## Crystals that contain sodium compared by net spin moment per atom and band gap

This covers 8 crystals that contain sodium. The net spin moment per atom and band gap in the table were all obtained from LAK calculations in VASP 6.6.1. For the geometries, I used structures that had already been relaxed with r2SCAN, a different method. Whether each of these crystals can actually be made isn't something these calculations reveal, and some of them exist only on paper.

| crystal | structure | net moment per atom (μB) | band gap (eV) |
|---|---|---|---|
| NaNiF3 | cubic perovskite | 0.0 | 3.7 |
| NaV2O5 | Pmmn | 0.1 | 0.6 |
| NaTi2O4 | Pnma | 0.1 | 0.0 |
| NaV2O4 | spinel | 0.4 | 0.0 |
| NaFeSn2O6 | C2/c | 0.5 | 1.9 |
| NaHf2FeO6 | Amm2 | 0.5 | 1.2 |
| NaCrS2 | R-3m | 0.8 | 1.9 |
| NaVMnF6 | P4_2nm | 0.8 | 0.9 |

I don't see any clear relation between the net spin moment per atom and the band gap in this table.